### Computed density of states near the Fermi level, distance to the site's neighbours and change in volume per atom for a set of point defects in crystals that contain silver

Below we give the density of states near the Fermi level, distance to the site's neighbours and change in volume per atom for 8 point defects in crystals that contain silver, as calculated with PBE in VASP 6.6.1.

```
crystal     crystal structure                      defect  DOS within 0.4 eV of the Fermi level (states/eV per atom)  mean distance to neighbours (Å)  change in volume (%)
Ag3Sb                    Pmm2                    4.17% Cd                                                       0.31                           3.0933                  0.81
Mg4CdAg5               P4/mmm                      25% In                                                       0.27                           3.0129                  2.73
Ba2LaAg3O7               Pmmm                     14.3% N                                                       0.44                           1.9980                  0.28
Zn2Ag3                   R-3m  Mg-doped, cell of 35 atoms                                                       0.29                           2.8832                  0.74
AgPt                  WC type                    12.5% Ni                                                       0.58                           2.8156                 -1.60
Al2AgPd               Heusler                      25% Si                                                       0.27                           2.7359                  0.47
TaCo2Ag                P4/mmm                     12.5% V                                                       0.53                           2.6529                 -0.89
Ag                        fcc                     3.7% Au                                                       0.31                           2.9373                  0.28
```

A larger distance to the site's neighbours mostly goes with a larger change in volume per atom in this set. AgPt with 12.5% Ni and Ba2LaAg3O7 with 14.3% N illustrate a departure: the distance to the site's neighbours is 2.8156 Å for AgPt with 12.5% Ni and 1.9980 Å for Ba2LaAg3O7 with 14.3% N, but the change in volume per atom of AgPt with 12.5% Ni (-1.60 %) is smaller than that of Ba2LaAg3O7 with 14.3% N (0.28 %). Of all entries, Ag3Sb with 4.17% Cd shows the largest distance to the site's neighbours, at 3.0933 Å, while Ba2LaAg3O7 with 14.3% N shows the smallest distance to the site's neighbours, at 1.9980 Å.